### Computed values of Debye temperature, elastic constant C11 and mean nearest-neighbour distance for crystals that contain lutetium

The Debye temperature, elastic constant C11 and mean nearest-neighbour distance of 9 crystals that contain lutetium were obtained from r2SCAN calculations run in the unnamed code, and the results are tabulated here.

```
crystal,structure,elastic Debye temperature (K),C11 (GPa),mean nearest-neighbour distance (Å)
LuAu,CsCl type,207.32,156.96,3.03
LuAuSn,half-Heusler,237.98,148.05,2.86
Lu2C,R-3m,257.92,187.93,2.40
Lu3PbS4,Pm-3m,269.49,208.48,2.76
LuGa3,Cu3Au type,283.05,138.90,2.95
LuS,rock salt,298.17,280.84,2.68
LuAl2,cubic Laves,408.21,200.17,2.88
LuScAlBiO6,R3,453.32,302.15,2.02
LuB2C2,P4/mbm,641.38,547.03,1.73
```

No crystal in the table had a mean nearest-neighbour distance above that of LuAu, which was 3.03 Å, or below that of LuB2C2, which was 1.73 Å. Crystals with a higher elastic constant C11 mostly had a smaller mean nearest-neighbour distance. One counterexample was Lu3PbS4, whose elastic constant C11 of 208.48 GPa was higher than that of Lu2C, at 187.93 GPa. Its mean nearest-neighbour distance, 2.76 Å, was nevertheless larger than the 2.40 Å found for Lu2C.